### Shear modulus, elastic constant C44 and mean nearest-neighbour distance of crystals that contain phosphorus

Each row of the table belongs to one of 14 crystals that contain phosphorus and shows its shear modulus, elastic constant C44 and mean nearest-neighbour distance, as UPET 0.3.1 calculates them with PET-OMat-S.

\begin{tabular}{lrrrr}
\hline
crystal & structure & shear modulus (GPa) & C44 (GPa) & mean nearest-neighbour distance (Å) \\
\hline
NiReP & P-62m & 100.97 & 81.3 & 2.263 \\
Al4PN3 & P3m1 & 79.71 & 75.1 & 1.959 \\
Ti2PI & P-6m2 & 59.83 & 69.3 & 2.600 \\
Ta2VP3 & P-6 & 35.19 & 62.4 & 2.419 \\
Ga8P3N5 & P3m1 & 63.55 & 58.1 & 2.068 \\
Al3AsP2 & P-4m2 & 44.01 & 56.4 & 2.407 \\
CrGaP & P-62m & 44.83 & 39.9 & 2.431 \\
AlIn2P3 & P3m1 & 35.41 & 31.6 & 2.472 \\
SnP & rock salt & 40.96 & 30.8 & 2.799 \\
Al5Sb2P3 & R3m & 34.26 & 30.6 & 2.443 \\
In6SbAsP2N2 & P3m1 & 22.95 & 20.7 & 2.415 \\
RbTiPBr2 & P-6m2 & 9.92 & 17.8 & 2.691 \\
CdSnSbP & R3m & 16.81 & 10.2 & 2.621 \\
RbBa2PCl2 & P-6m2 & 9.90 & 8.0 & 3.271 \\
\hline
\end{tabular}

When we move to crystals whose elastic constant C44 is higher, the mean nearest-neighbour distance mostly becomes smaller. The tendency does not hold for Ti2PI and In6SbAsP2N2. Although Ti2PI has a higher elastic constant C44 (69.3 GPa against 20.7 GPa), its mean nearest-neighbour distance is larger than that of In6SbAsP2N2 (2.600 Å against 2.415 Å). The smallest mean nearest-neighbour distance belongs to Al4PN3 (1.959 Å), the largest mean nearest-neighbour distance to RbBa2PCl2 (3.271 Å).